Crystals of space group Imma that contain ruthenium: lattice parameter b and lattice parameter c

The values of lattice parameter b and lattice parameter c in this table are calculated, not measured. They come from r2SCAN runs in the unnamed plane-wave code for 6 crystals of space group Imma that contain ruthenium.

```
crystal,b (Å),c (Å)
RuW,7.83,5.47
SrRuO3,7.81,5.62
RuPbO3,7.84,5.66
InRuPb,6.59,6.54
NbCoRu,5.00,6.94
Co2RuO4,5.87,8.65
```

Of all entries, Co2RuO4 shows the largest lattice parameter c (8.65 Å). The smallest lattice parameter c belongs to RuW (5.47 Å). A larger lattice parameter c usually goes with a smaller lattice parameter b here. This is a tendency, not a strict rule. RuPbO3 has a larger lattice parameter c than RuW, at 5.66 Å against 5.47 Å. Yet its lattice parameter b is larger, at 7.84 Å against 7.83 Å.